Table of lattice parameter a, effective electron mass and lattice parameter b for crystals of space group P-1 that contain sulfur

This section reports calculated values of the lattice parameter a, effective electron mass and lattice parameter b for 6 crystals of space group P-1 that contain sulfur. All calculations were carried out in VASP 6.6.1 at the PBEsol level.

| crystal | a (Å) | electron mass (mₑ) | b (Å) |
|---|---|---|---|
| Fe2SbAsS2 | 5.7241 | 1.2 | 5.827 |
| Li4Sc2BiSbS8 | 6.4281 | 0.8 | 7.518 |
| PdPt3Se4S4 | 5.5328 | 0.6 | 5.653 |
| ZnH2SO5 | 5.1016 | 0.5 | 5.109 |
| Ba4Zr3HfS12 | 6.9156 | 0.3 | 7.060 |
| Ba4ZrHf3S12 | 6.9069 | 0.3 | 7.021 |

In general, the lattice parameter b is larger where the lattice parameter a is larger. The trend does not hold for all pairs. The lattice parameter a of Ba4Zr3HfS12 is larger than that of Li4Sc2BiSbS8 (6.9156 Å against 6.4281 Å), but its lattice parameter b is smaller (7.060 Å against 7.518 Å).